# A comparison of linear thermal expansion coefficient at 300 K, Grüneisen parameter and volume per atom across crystals that contain copper

This table summarizes calculated values of linear thermal expansion coefficient at 300 K, Grüneisen parameter and volume per atom for 9 crystals that contain copper. Each value comes from PBEsol, as implemented in VASP.

```
crystal,structure,linear thermal expansion at 300 K (×10⁻⁶/K),Grüneisen parameter at 300 K,volume per atom (Å³)
Al2Cu,Cmcm,20,2.38,14.3
Al3Cu,R-3m,19,2.10,14.8
Al2CuAu,P2/m,18,2.42,14.9
YCuAs2,P4/nmm,14,1.86,18.1
SrCuO2,P4/mmm,13,1.66,13.0
AlNiCu2,P2/m,13,1.92,11.7
Cu3Ir,Cu3Au type,11,2.08,12.1
CuPt3,Cu3Au type,9,2.42,14.2
CuPN2,I-42d,7,1.56,9.5
```

On the whole, the volume per atom is larger where the linear thermal expansion coefficient at 300 K is larger, although the trend is not strict. Not every pair follows this pattern. Although Al2Cu has a larger linear thermal expansion coefficient at 300 K than YCuAs2, 20 ×10⁻⁶/K versus 14 ×10⁻⁶/K, its volume per atom of 14.3 Å³ is smaller than that of YCuAs2, which is 18.1 Å³.